**Worked example: mean nearest-neighbour distance, maximum atomic spin moment and density of states near the Fermi level of crystals of space group P-4m2**

For this exercise we calculated the mean nearest-neighbour distance, maximum atomic spin moment and density of states near the Fermi level of 10 crystals of space group P-4m2 with PBEsol, using VASP 6.6.1, and collected the results in the table.

| crystal | mean nearest-neighbour distance (Å) | max. spin moment of an atom (μB) | DOS within 0.2 eV of the Fermi level (states/eV per atom) |
|---|---|---|---|
| Gd2AuSn4 | 2.9465 | 6.794 | 0.5 |
| Na2CdFeAs2 | 2.7663 | 2.907 | 0.7 |
| FeCoNi3Pt3 | 2.5576 | 2.978 | 1.2 |
| Co3Ni3Ru2 | 2.4981 | 1.191 | 1.6 |
| Mn3Al2Co3 | 2.4756 | 2.444 | 1.2 |
| MnFeCo3Ni3 | 2.4434 | 2.730 | 1.2 |
| Mn4Co2SiGe | 2.4125 | 2.679 | 0.8 |
| Y2Co2S3O3 | 2.1232 | 0.483 | 0.6 |
| Li2Co3Ni3C2 | 1.9928 | 0.440 | 0.7 |
| VFeN2 | 1.8499 | 0.324 | 0.8 |

The mean nearest-neighbour distance is largest for Gd2AuSn4, at 2.9465 Å, and smallest for VFeN2, at 1.8499 Å. Crystals with a larger mean nearest-neighbour distance mostly have a larger maximum atomic spin moment as well, although this is a tendency rather than a strict rule. The tendency does not hold for Co3Ni3Ru2 and MnFeCo3Ni3. The mean nearest-neighbour distance of Co3Ni3Ru2 is larger, 2.4981 Å against 2.4434 Å, but its maximum atomic spin moment, 1.191 μB, is smaller than that of MnFeCo3Ni3, 2.730 μB.